This entry collects mean nearest-neighbour distance and surface energy of 8 films that contain scandium, each obtained with MACE-MPA-0 in MACE.

| crystal | crystal structure | film | mean nearest-neighbour distance (Å) | surface energy (J/m²) |
|---|---|---|---|---|
| ScSb(001) | rock salt | 8.8 Å | 2.9006 | 0.55 |
| ScAuO2(10-10) | P6_3/mmc | 8.4 Å | 2.0605 | 0.80 |
| ScNbO4(001) | P2/c | 10.1 Å | 1.9446 | 1.10 |
| ScRh(110) | CsCl type | 9.0 Å | 2.7418 | 1.51 |
| ScCoSi(010) | Pnma | 7.9 Å | 2.3874 | 1.98 |
| Sc2InN3(10-10) | P-3m1 | 11.2 Å | 2.1381 | 2.28 |
| YSc2N3(10-10) | P-3m1 | 11.3 Å | 2.1553 | 2.38 |
| YSc4N5(100) | C2/m | 9.3 Å | 2.1170 | 2.55 |

In this set, mean nearest-neighbour distances and surface energies vary without any clear connection. The mean nearest-neighbour distance ranges from 1.9446 Å for ScNbO4(001) to 2.9006 Å for ScSb(001).